Here we collect longitudinal speed of sound, Poisson's ratio and Debye temperature of 10 crystals of space group R-3m, each value calculated with LDA using the unnamed code.

```
crystal     longitudinal speed of sound (km/s)  Poisson's ratio  elastic Debye temperature (K)
Tl4C3                                     3.43             0.32                            221
Ag2BrCl                                   3.45             0.42                            155
Cu2BrCl                                   4.06             0.41                            210
Na2BrCl                                   4.08             0.27                            270
Ge3SnSe2S6                                4.44             0.26                            308
Li2BrCl                                   4.66             0.23                            354
Y2ScInN4                                  7.35             0.25                            598
LiCoO2                                    7.52             0.26                            719
NaCoO2                                    7.56             0.25                            698
Sc3In2N5                                  7.77             0.25                            655
```

The table shows the longitudinal speed of sound mostly following the Debye temperature: higher Debye temperature, higher longitudinal speed of sound. Compare LiCoO2 with Sc3In2N5: the Debye temperature of LiCoO2 is higher (719 K against 655 K), and still its longitudinal speed of sound is lower, at 7.52 km/s against 7.77 km/s. The Debye temperature is highest for LiCoO2 (719 K) and lowest for Ag2BrCl (155 K). The 4 crystals that contain chlorine have a mean Debye temperature of 247 K. The others average 533 K.